Change in volume per atom, substitution energy and distance to the site's neighbours of cadmium-doped crystals that contain aluminium

The table lists change in volume per atom, substitution energy and distance to the site's neighbours for 10 cadmium-doped crystals that contain aluminium. We compute every value with PBE, running VASP.

```
crystal    crystal structure                                                               defect  change in volume (%)  substitution energy (eV)  mean distance to neighbours (Å)
AlFeBi2O6                 R3                                           Cd-doped, cell of 30 atoms                -4.693                     1.113                           2.3944
InAlN2                Pmc2_1  Cd-doped, +0.8% biaxial strain in the (001) plane, cell of 32 atoms                 0.413                     2.168                           2.2678
MgAl2                   Cmcm                                           Cd-doped, cell of 36 atoms                 1.025                     0.074                           3.0200
Al4W                      Cm                                           Cd-doped, cell of 30 atoms                 1.233                     1.162                           2.8482
CsAl3                  I-4m2                                           Cd-doped, cell of 24 atoms                 1.328                     0.069                           2.7266
Al10WMo                 P312                                           Cd-doped, cell of 36 atoms                 1.337                     1.478                           2.8565
Al2GaN3                 P3m1                                           Cd-doped, cell of 48 atoms                 1.520                     3.993                           2.1634
Al3Pt2                 P-3m1                                           Cd-doped, cell of 30 atoms                 1.687                     1.643                           2.7276
AlCuSn2O6                 R3                                           Cd-doped, cell of 40 atoms                 3.422                     4.299                           2.2769
AlAuO2              P6_3/mmc                                           Cd-doped, cell of 32 atoms                 3.884                     6.501                           2.1886
```

The substitution energy runs from 0.069 eV for Cd-doped CsAl3 up to 6.501 eV for Cd-doped AlAuO2. Distance to the site's neighbours and substitution energy tend to pull in opposite directions here: a larger distance to the site's neighbours usually comes with a lower substitution energy.

Cd-doped Al10WMo breaks this: its distance to the site's neighbours is 2.8565 Å against 2.7266 Å for Cd-doped CsAl3, so it has the larger distance to the site's neighbours, yet its substitution energy of 1.478 eV is higher than the 0.069 eV of Cd-doped CsAl3. Among these crystals, 3 contain oxygen. Their substitution energy averages 3.971 eV, compared with 1.512 eV for the others.